**Single layers: effective hole mass, effective electron mass and band gap**

We calculated the effective hole mass, effective electron mass and band gap of 8 single layers with revPBE, using GPAW, and the results are listed below. The geometries come from an earlier relaxation with PBEsol.

```
crystal        hole mass (mₑ)  electron mass (mₑ)  band gap (eV)
HfSe2                     0.2                0.31           0.45
HfS2                      0.2                0.41           1.16
SbAs3Te3Se3               0.3                0.10           0.67
BiSbAs2Te3Se3             0.4                0.11           0.68
HfSn2S6                   0.4                0.35           1.11
Bi3SbTe3Se3               0.5                0.11           0.92
HfO2                      1.6                1.44           4.96
Pb3ICl5                   2.2                0.42           3.02
```

On the whole, a larger band gap goes with a larger effective electron mass in this table. Expect some exceptions. Compare BiSbAs2Te3Se3 with HfSe2: BiSbAs2Te3Se3 has a larger band gap (0.68 eV versus 0.45 eV), and still its effective electron mass of 0.11 mₑ is smaller than the 0.31 mₑ of HfSe2. Crystals that contain selenium (4 of them) have a mean effective electron mass of 0.16 mₑ, whereas the other crystals average 0.66 mₑ. The largest effective electron mass in the table belongs to HfO2 (1.44 mₑ). The smallest effective electron mass belongs to SbAs3Te3Se3 (0.10 mₑ).